Density and Young's modulus of crystals of space group Pm

Below are 14 crystals of space group Pm. For each one the table gives the density and Young's modulus, as calculated with PBEsol in the unnamed plane-wave code.

```
crystal       density (g/cm³)  Young's modulus (GPa)
Ta2VCN2                 11.73                    406
PdPt3TeSe3               9.76                     50
TaNbMo2As8               8.61                    229
YCd2BiBr2O4              5.89                     39
Zr2TiPdSi4               5.89                    120
Zn2CdHgSeS3              5.64                     59
Zr2TiNiSi4               5.50                    103
Ga6Sb3As2P               5.33                     88
La2Br5Cl                 5.02                     42
Ga3InAs2P2               4.92                    104
AlGa5As3P3               4.49                    117
AlGaIn2P4                4.12                     99
Li4Cd2GeSnS8             3.36                     41
Si7Ge                    2.75                    146
```

In this table, Young's modulus and density show no clear relation to each other. At the top end of the Young's modulus range sits Ta2VCN2 with 406 GPa, and at the bottom end sits YCd2BiBr2O4 with 39 GPa. A mean Young's modulus of 46 GPa applies to the 3 crystals that contain cadmium, against 137 GPa for all other entries.

Keep in mind that a calculation like this cannot show whether each crystal can be made. Some are known only on paper.